The table lists the density of states near the Fermi level, degree of spin polarisation near the Fermi level and net spin moment per atom of 17 crystals of three elements, calculated with LDA in FLEUR. These calculations use structures previously relaxed with PBEsol. Unlike the other columns, the mean atomic mass comes from the formula alone.

| crystal | structure | DOS within 0.2 eV of the Fermi level (states/eV per atom) | degree of spin polarisation (%) | mean atomic mass (u) | net moment per atom (μB) |
|---|---|---|---|---|---|
| PrGaO3 | cubic perovskite | 2.075 | 100 | 51.73 | 0.4 |
| CeGaO3 | cubic perovskite | 1.963 | 100 | 51.57 | 0.2 |
| AlCoNi | half-Heusler | 1.676 | 69 | 48.20 | 0.5 |
| Mn2Co3Pt | Cmmm | 1.512 | 8 | 80.29 | 1.5 |
| Fe2RuPb | Heusler | 1.342 | 44 | 104.99 | 1.3 |
| AlFe3H | Pm-3m | 1.034 | 52 | 39.11 | 1.1 |
| MnFe4Co3 | Im-3m | 1.022 | 3 | 56.89 | 2.1 |
| KCoF3 | cubic perovskite | 0.903 | 99 | 31.01 | 0.6 |
| TaFeRu2 | Heusler | 0.842 | 13 | 109.73 | 1.1 |
| FePtB | Ima2 | 0.789 | 45 | 87.25 | 0.7 |
| TiNbO4 | P-4m2 | 0.787 | 61 | 34.13 | 0.1 |
| NiHgF3 | cubic perovskite | 0.726 | 16 | 63.26 | 0.4 |
| NbVO4 | Cmmm | 0.608 | 77 | 34.64 | 0.3 |
| VSnS4 | Cmmm | 0.488 | 54 | 49.65 | 0.2 |
| Na3CeF6 | Fm-3m | 0.455 | 89 | 32.31 | 0.1 |
| VCrO4 | Cmmm | 0.417 | 73 | 27.82 | 0.5 |
| AlFeCo2 | Heusler | 0.375 | 21 | 50.17 | 1.2 |

The net spin moment per atom mostly falls as the degree of spin polarisation near the Fermi level rises: a higher degree of spin polarisation near the Fermi level tends to mean a smaller net spin moment per atom. One exception is KCoF3. Its degree of spin polarisation near the Fermi level is higher than that of VSnS4, 99 % against 54 %, but its net spin moment per atom is larger, 0.6 μB against 0.2 μB.

The tendency also fails for PrGaO3 and TiNbO4: with 100 % against 61 %, PrGaO3 has a higher degree of spin polarisation near the Fermi level, while its net spin moment per atom of 0.4 μB is larger than TiNbO4's 0.1 μB. The 6 crystals that contain iron have a mean net spin moment per atom of 1.2 μB, the others one of 0.4 μB.